## Computed density and volume per atom of selected crystals that contain tellurium

Using VASP at the PBE level, we calculated the density and volume per atom of 17 crystals that contain tellurium. The values are listed below. No calculation was needed for the mean atomic mass, which is obtained from the formula.

| crystal | structure | density (g/cm³) | mean atomic mass (u) | volume per atom (Å³) |
|---|---|---|---|---|
| Pt2Te | P6_3/mmc | 15.5 | 173 | 18.5 |
| Hf4Te | Im-3m | 10.4 | 168 | 26.9 |
| Hg2TeF2 | Pbam | 9.9 | 113 | 18.9 |
| HfMoTe5 | P6/mmm | 8.4 | 130 | 25.7 |
| PbTe2 | R-3m | 7.5 | 154 | 34.0 |
| Hf2TiTe5 | P3m1 | 7.2 | 130 | 30.2 |
| Sn3Te | Pm-3n | 6.8 | 121 | 29.4 |
| Cd2Te | I4/mmm | 6.2 | 117 | 31.3 |
| Sn2TeSe | P4/mmm | 6.1 | 111 | 30.4 |
| TeO | Fmmm | 5.9 | 72 | 20.4 |
| BeTe3 | C2 | 5.5 | 98 | 29.7 |
| MgBe2Te2O | P4/mmm | 5.2 | 52 | 16.8 |
| MgCdTeS | P3m1 | 4.6 | 74 | 26.9 |
| CdTe3 | ReO3 type | 4.5 | 124 | 46.1 |
| SiTeS | P4mm | 4.0 | 63 | 26.1 |
| Be2Te | rutile | 3.7 | 49 | 21.7 |
| Sc2GeTe2 | P-6m2 | 3.6 | 84 | 38.4 |

Of the crystals in the table, Pt2Te has the highest density (15.5 g/cm³) and Sc2GeTe2 the lowest density (3.6 g/cm³). As the mean atomic mass becomes higher, the density mostly becomes higher too, with some exceptions. The trend does not hold everywhere. Compare CdTe3 and Sn2TeSe, with a mean atomic mass of 124 u and 111 u respectively. Although CdTe3 has the higher mean atomic mass, its density of 4.5 g/cm³ is lower than the 6.1 g/cm³ found for Sn2TeSe. The volume per atom of CdTe3 is 46.1 Å³, compared with 30.4 Å³ for Sn2TeSe. Density is the mean atomic mass over the volume per atom, so the extra room taken by the atoms of CdTe3 outweighs their greater mass and makes it the less dense crystal. Comparing Sc2GeTe2 with MgBe2Te2O gives another counter-example: the mean atomic mass of Sc2GeTe2 is 84 u and that of MgBe2Te2O is 52 u, so Sc2GeTe2 has the higher mean atomic mass, but its density is lower, at 3.6 g/cm³ against 5.2 g/cm³. The heavier atoms of Sc2GeTe2 would on their own raise its density, but they take up more room than those of MgBe2Te2O, at 38.4 Å³ per atom compared with 16.8 Å³. As density is mean atomic mass over volume per atom, the larger volume decides the outcome.